### Computed change in volume per atom and substitution energy of selected oxygen-doped crystals

The following values of the change in volume per atom and substitution energy refer to 19 oxygen-doped crystals and were obtained from MACE-MPA-0 calculations performed with MACE 0.3.16.

| crystal | crystal structure | defect | change in volume (%) | substitution energy (eV) |
|---|---|---|---|---|
| BP | zinc blende | O-doped, cell of 54 atoms | −0.5 | −0.13 |
| NbN | WC type | O-doped, cell of 36 atoms | 0.2 | −0.68 |
| Ta2C | CdI2 type | O-doped, cell of 27 atoms | 0.4 | −0.89 |
| TaN | P-62m | O-doped, cell of 36 atoms | 0.4 | −1.16 |
| Ti3Zn3N | Fd-3m | O-doped, cell of 28 atoms | 0.6 | −1.37 |
| Hf3CN2 | P2/m | O-doped, cell of 24 atoms | 0.3 | −1.37 |
| Zr8CN7 | C2/m | O-doped, cell of 32 atoms | 0.1 | −1.67 |
| AlGaSbP | R3m | O-doped, cell of 28 atoms | 0.2 | −1.73 |
| AlGa2InP4 | P-4m2 | O-doped, cell of 32 atoms | −1.5 | −1.76 |
| Zr4CN3 | Cmmm | O-doped, cell of 32 atoms | 0.0 | −1.86 |
| Ti3InN4 | Pm-3m | O-doped, cell of 32 atoms | 0.9 | −1.90 |
| AlGa2AsN2 | P3m1 | O-doped, cell of 24 atoms | 1.9 | −1.95 |
| AlN | zinc blende | O-doped, cell of 54 atoms | 0.6 | −2.11 |
| Al4GaInN6 | Cm | O-doped, cell of 48 atoms | 0.5 | −2.35 |
| Ga2PN | R3m | O-doped, cell of 28 atoms | 2.3 | −2.47 |
| GaInN2 | R3m | O-doped, cell of 28 atoms | 0.2 | −2.92 |
| YScN2 | P4/mmm | O-doped, cell of 32 atoms | −0.3 | −3.44 |
| Hf3Pb3N8 | Imm2 | O-doped, cell of 28 atoms | 0.3 | −3.52 |
| Ba6BiSbN2 | P-6m2 | O-doped, cell of 30 atoms | −2.4 | −4.19 |

The largest change in volume per atom in the table belongs to O-doped Ga2PN (2.3 %), the smallest to O-doped Ba6BiSbN2 (−2.4 %). Within this table, the change in volume per atom and the substitution energy show no clear relation to each other.

Only neutral defects are treated, and the energies assume that atoms are exchanged with the pure elements.